The table below lists the volume per atom, minimum direct gap and density of 7 crystals that contain magnesium, as calculated with optPBE-vdW in VASP 6.6.1. The mean atomic mass is included for reference. It is obtained from the formula and does not depend on the calculations.

| crystal | volume per atom (Å³) | minimum direct gap (eV) | density (g/cm³) | mean atomic mass (u) |
|---|---|---|---|---|
| MgZnTe2 (P3m1) | 32.261 | 1.18 | 4.44 | 86 |
| MgCdSe2 (R3m) | 28.526 | 1.09 | 4.29 | 74 |
| MgCuAgSiSe4 (I-4) | 24.462 | 0.56 | 4.58 | 67 |
| Mg2ZnCdO4 (P3m1) | 13.406 | 0.85 | 4.50 | 36 |
| Mg2TaN3 (C2/m) | 10.605 | 1.54 | 7.09 | 45 |
| MgGeO3 (R-3) | 10.073 | 3.82 | 4.78 | 29 |
| MgO (rock salt) | 9.560 | 4.73 | 3.50 | 20 |

The table shows a tendency for the volume per atom to decrease as the minimum direct gap increases, though not without exceptions. One departure from the trend concerns MgZnTe2 and MgCuAgSiSe4. With a minimum direct gap of 1.18 eV, MgZnTe2 lies above MgCuAgSiSe4 at 0.56 eV, but its volume per atom, 32.261 Å³, is larger than that of MgCuAgSiSe4, 24.462 Å³. Of the crystals in the table, MgO has the largest minimum direct gap, at 4.73 eV, and MgCuAgSiSe4 the smallest, at 0.56 eV.